The table below lists the change in volume per atom, substitution energy and distance to the site's neighbours of 8 zinc-doped crystals, calculated with PBEsol in Quantum ESPRESSO 7.5.

| crystal | crystal structure | defect | change in volume (%) | substitution energy (eV) | mean distance to neighbours (Å) |
|---|---|---|---|---|---|
| LiH2N | I-4 | Zn-doped, cell of 32 atoms | 11.482 | 2.491 | 2.042 |
| GaN | wurtzite | Zn-doped, cell of 36 atoms | 0.236 | 2.454 | 2.004 |
| GaIn2N3 | P3m1 | Zn-doped, cell of 36 atoms | −0.085 | 2.052 | 2.096 |
| Cr2O3 | R-3c | Zn-doped, cell of 40 atoms | 0.519 | 1.812 | 2.079 |
| Al2Cu | antifluorite | Zn-doped, cell of 24 atoms | 1.110 | 0.663 | 2.548 |
| Ba3SrSi8 | R32 | Zn-doped, cell of 24 atoms | 0.337 | 0.175 | 2.444 |
| TlS | I4/mcm | Zn-doped, cell of 32 atoms | −3.465 | −0.640 | 2.383 |
| InAgO2 | R-3m | Zn-doped, cell of 28 atoms | 0.368 | −0.706 | 1.846 |

The smallest distance to the site's neighbours is obtained for Zn-doped InAgO2 (1.846 Å) and the largest distance to the site's neighbours for Zn-doped Al2Cu (2.548 Å). No consistent tendency linking distance to the site's neighbours to substitution energy can be made out from these data. The 3 crystals that contain nitrogen have a mean distance to the site's neighbours of 2.047 Å. For the remaining crystals it is 2.260 Å. Only neutral defects are considered. Their energies are for atoms exchanged with the pure elements.